Crystals that contain silicon compared by density and formation energy

Listed below are density and formation energy of 10 crystals that contain silicon. Every value was calculated with LDA using GPAW.

| crystal | structure | density (g/cm³) | formation energy (eV/atom) |
|---|---|---|---|
| ZrCo6Si4Ge2 | P3m1 | 7.59 | −0.6332 |
| Si5Sn3 | Pm | 4.24 | 0.1108 |
| Si3P4 | P-43m | 2.76 | −0.1358 |
| HfFeSi | Pnma | 10.50 | −0.8919 |
| NiRu3Si8 | Pm-3m | 5.74 | −0.3607 |
| MgCo2Si | Heusler | 6.48 | −0.4091 |
| LaRu2Si2 | I4/mmm | 7.74 | −0.8702 |
| TiCoSi4 | Amm2 | 4.85 | −0.3771 |
| ZrCo6Si6 | P6/mmm | 6.81 | −0.7159 |
| ZrCo6Si5Ge | P6mm | 7.21 | −0.6813 |

The formation energy is highest for Si5Sn3 (0.1108 eV/atom) and lowest for HfFeSi (−0.8919 eV/atom). The density and the formation energy tend to move in opposite directions: a crystal whose density is higher usually has a lower formation energy. Against the trend, the formation energy of ZrCo6Si4Ge2 (−0.6332 eV/atom) is higher than that of ZrCo6Si6 (−0.7159 eV/atom), even though the density of ZrCo6Si4Ge2 is higher, 7.59 g/cm³ against 6.81 g/cm³.